For 6 films that contain tellurium, the table gives the ionisation energy, minimum direct gap and electron affinity that WC calculations in GPAW yield. A relaxation with PBE precedes these calculations and supplies the structures.

```
crystal            crystal structure    film  ionisation energy (eV)  minimum direct gap (eV)  electron affinity (eV)
GeSn2Te2Se(11-20)               P3m1   6.5 Å                    4.67                     0.93                   4.045
TeO2(001)                 P2_12_12_1  17.6 Å                    6.97                     2.97                   4.028
Ge2Sb2Te5(010)                    Cm   6.1 Å                    4.52                     0.77                   3.769
MgZn2CdTe4(010)                   Cm  11.2 Å                    5.38                     1.62                   3.763
CdTe(10-10)                 wurtzite   4.0 Å                    5.44                     1.69                   3.749
ZnTe(10-10)                 wurtzite  11.3 Å                    5.27                     1.56                   3.708
```

Of all entries, TeO2(001) has the largest minimum direct gap, at 2.97 eV, and Ge2Sb2Te5(010) the smallest minimum direct gap, at 0.77 eV. Every crystal holds the same place in the ranking by minimum direct gap as in the ranking by ionisation energy.